**Data on band gap and formation energy for crystals that contain gallium**

Listed below are 11 crystals that contain gallium with their band gap and formation energy, all calculated with PBEsol in VASP.

```
crystal              band gap (eV)  formation energy (eV/atom)
HfGa4O8 (C2/m)               2.853                       -2.34
Ga8GeSnO16 (P-1)             2.159                       -1.92
KNaGa2O4 (P-1)               2.971                       -1.83
YSc3Ga2N6 (P3m1)             0.213                       -1.36
Y2Sc2Ga2InN7 (Imm2)          1.052                       -1.09
ScGa5N6 (R3)                 2.203                       -0.78
Eu2Al3Ga (R-3m)              0.000                       -0.50
ZnGa4As4S (R3m)              0.505                       -0.39
GaSe (P6_3/mmc)              0.000                       -0.31
AlGa2BAs2N2 (Pm)             0.000                       -0.23
Ga2CS (R-3m)                 0.000                        0.25
```

Sorting by band gap shows a tendency: the larger the band gap, the lower the formation energy, with some departures. Consider ScGa5N6 and YSc3Ga2N6. Although the band gap of ScGa5N6 is larger (2.203 eV against 0.213 eV), its formation energy is higher: -0.78 eV/atom against -1.36 eV/atom. Among all entries, Ga2CS shows the highest formation energy (0.25 eV/atom) and HfGa4O8 the lowest (-2.34 eV/atom). Mean formation energy: -2.03 eV/atom for the 3 crystals that contain oxygen, -0.55 eV/atom for the others.